## Films that contain sulfur: calculated electron affinity, minimum direct gap and ionisation energy

The table lists the electron affinity, minimum direct gap and ionisation energy of 11 films that contain sulfur. All values were calculated with r2SCAN+rVV10 in VASP. The crystal structures were relaxed beforehand with PBEsol.

| crystal | crystal structure | film | electron affinity (eV) | minimum direct gap (eV) | ionisation energy (eV) |
|---|---|---|---|---|---|
| RbSO2F(001) | P2_1/m | 13.6 Å | 2.09 | 4.489 | 6.561 |
| MgZn2S3(11-20) | R3m | 7.7 Å | 3.10 | 3.403 | 6.507 |
| MgZn4S5(100) | I-4 | 4.3 Å | 4.11 | 2.630 | 6.644 |
| HfSO(001) | P2_13 | 11.3 Å | 2.82 | 2.496 | 5.291 |
| KBiS2(11-20) | R-3m | 8.2 Å | 2.29 | 2.393 | 4.601 |
| Mg5TeS4(100) | I-4m2 | 6.2 Å | 2.88 | 2.318 | 5.197 |
| Sc2S3(010) | C2/m | 10.9 Å | 4.07 | 1.844 | 5.807 |
| GaAgSeS(010) | Cc | 12.3 Å | 4.27 | 1.732 | 5.978 |
| Pb4Se3S(110) | P4/mmm | 6.0 Å | 2.85 | 1.641 | 4.490 |
| Ge2SnSe2S(11-20) | P3m1 | 4.0 Å | 3.79 | 1.601 | 5.083 |
| Pb4TeSe2S(100) | I4/mmm | 15.4 Å | 3.80 | 0.542 | 4.340 |

Across the table, the minimum direct gap is largest for RbSO2F(001) and smallest for Pb4TeSe2S(100). The two values are 4.489 eV and 0.542 eV. Crystals with a higher ionisation energy tend to have a larger minimum direct gap. GaAgSeS(010) runs against this tendency when compared with KBiS2(11-20). Its ionisation energy is higher, with 5.978 eV as opposed to 4.601 eV. Its minimum direct gap, however, is smaller, with 1.732 eV as opposed to 2.393 eV. RbSO2F(001) and MgZn4S5(100) have nearly the same ionisation energy, 6.561 eV and 6.644 eV. Their minimum direct gaps differ clearly, at 4.489 eV and 2.630 eV.